Computed outward shift of the neighbours, defect formation energy, maximum shift of a host atom and gap between filled and empty levels for tellurium vacancies in crystals that contain selenium

All values of outward shift of the neighbours, defect formation energy, maximum shift of a host atom and gap between filled and empty levels in the table refer to 13 tellurium vacancies in crystals that contain selenium and were computed with VASP at the PBEsol level.

| crystal | crystal structure | defect | mean outward shift of neighbours (Å) | defect formation energy (eV) | max. shift of a host atom (Å) | gap between filled and empty levels (eV) |
|---|---|---|---|---|---|---|
| ZnCdTeSe | P3m1 | Te vacancy, cell of 35 atoms | -0.15 | 2.91 | 1.18 | 1.009 |
| Mg6Te4SeS | C2/m | Te vacancy (site 2 of 2), cell of 35 atoms | -0.13 | 2.80 | 0.47 | 0.406 |
| Zn2TeSe | R3m | Te vacancy, +0.5% biaxial strain in the (0001) plane, cell of 27 atoms | -0.39 | 2.66 | 0.76 | 1.069 |
| Cd5Te2SeS2 | R3m | Te vacancy (site 1 of 2), cell of 29 atoms | -0.41 | 2.01 | 0.69 | 0.243 |
| Sb4Te4SeS | – | Te vacancy (site 1 of 4), sheet, cell of 19 atoms | -0.17 | 1.67 | 0.54 | 0.144 |
| CdHgTeSe | P3m1 | Te vacancy, cell of 35 atoms | -0.41 | 1.50 | 0.83 | 0.423 |
| HgPb3Te3Se | Amm2 | Te vacancy (next to 2 Hg and 4 Pb), cell of 31 atoms | 0.30 | 1.45 | 0.92 | 0.000 |
| BiSbTe2Se | – | Te vacancy (next to 1 Bi and 2 Sb), sheet, cell of 19 atoms | -0.08 | 1.43 | 0.18 | 0.403 |
| Sb4Te3Se3 | – | Te vacancy (site 1 of 3), sheet, cell of 19 atoms | -0.09 | 1.32 | 0.25 | 0.322 |
| TeSe5 | C2 | Te vacancy, cell of 35 atoms | -0.18 | 1.26 | 0.19 | 0.000 |
| Bi4Te5Se | – | Te vacancy (site 2 of 3), sheet, cell of 19 atoms | -0.08 | 1.25 | 0.15 | 0.460 |
| Sb2TeSeS | – | Te vacancy (3-fold site), sheet, cell of 19 atoms | -0.09 | 1.10 | 0.29 | 0.395 |
| GaInTeSe | – | Te vacancy, sheet, cell of 35 atoms | -0.38 | 0.77 | 0.47 | 0.919 |

Comparing the outward shift of the neighbours with the gap between filled and empty levels, we find no clear trend in this table. Energies of the neutral defects are given relative to the pure elements, with which the atoms are exchanged.